Elastic constant C11, bulk modulus and formation energy of crystals that contain gallium from calculation

The table below collects the calculated elastic constant C11, bulk modulus and formation energy of 8 crystals that contain gallium, obtained with SevenNet-l3i5+D3(BJ) in SevenNet 0.13.0.

| crystal | structure | C11 (GPa) | bulk modulus (GPa) | formation energy (eV/atom) |
|---|---|---|---|---|
| GaInN2 | P3m1 | 234 | 146.03 | -0.25 |
| Al5GaN6 | R3 | 364 | 199.98 | -1.39 |
| GaInB2N4 | P-42m | 296 | 210.85 | -0.30 |
| Sc2GaInN4 | P-42m | 183 | 145.97 | -0.99 |
| GaInCu2O4 | P-6m2 | 187 | 149.05 | -1.20 |
| ScZn3GaO6 | R3m | 214 | 150.83 | -1.94 |
| ScGaIn2O6 | R3 | 288 | 171.44 | -2.18 |
| GaInSe2 | P6_3mc | 67 | 31.18 | -0.49 |

The elastic constant C11 ranges from 67 GPa for GaInSe2 to 364 GPa for Al5GaN6. As a rule, the elastic constant C11 tends to be higher where the bulk modulus is higher.

Against this tendency, GaInB2N4 has a higher bulk modulus than Al5GaN6 (210.85 GPa against 199.98 GPa) but a lower elastic constant C11 (296 GPa against 364 GPa). The 4 crystals that contain nitrogen have a mean elastic constant C11 of 269 GPa, the others one of 189 GPa.